Calculated band gap, lattice parameter b and lattice parameter c for crystals of space group Pmmm that contain oxygen

For 8 crystals of space group Pmmm that contain oxygen, the table gives band gap, lattice parameter b and lattice parameter c. Everything in it was computed with PW91 in SIESTA 5.4.2.

| crystal | band gap (eV) | b (Å) | c (Å) |
|---|---|---|---|
| GeSn3O8 | 0.00 | 6.7337 | 6.8042 |
| Ta3WO8 | 0.00 | 7.0411 | 7.0539 |
| Hf3GeO8 | 1.16 | 6.7431 | 6.8153 |
| Nb3WO8 | 0.00 | 7.0271 | 7.0505 |
| Si3GeO8 | 3.16 | 6.0729 | 6.1033 |
| Ti2VWO8 | 0.00 | 6.5863 | 6.7104 |
| BaSrZrHfO6 | 3.32 | 5.9168 | 5.9194 |
| Ti3GeO8 | 1.20 | 6.5231 | 6.5420 |

For the 3 crystals that contain tungsten, the mean band gap is 0.00 eV. For all the others it is 1.77 eV. There is a general tendency for the lattice parameter b to be smaller where the band gap is larger, with some exceptions. It doesn't hold for Hf3GeO8 and Ti2VWO8. With 1.16 eV against 0.00 eV, Hf3GeO8 has the larger band gap of the two, yet its lattice parameter b (6.7431 Å) is larger than that of Ti2VWO8 (6.5863 Å).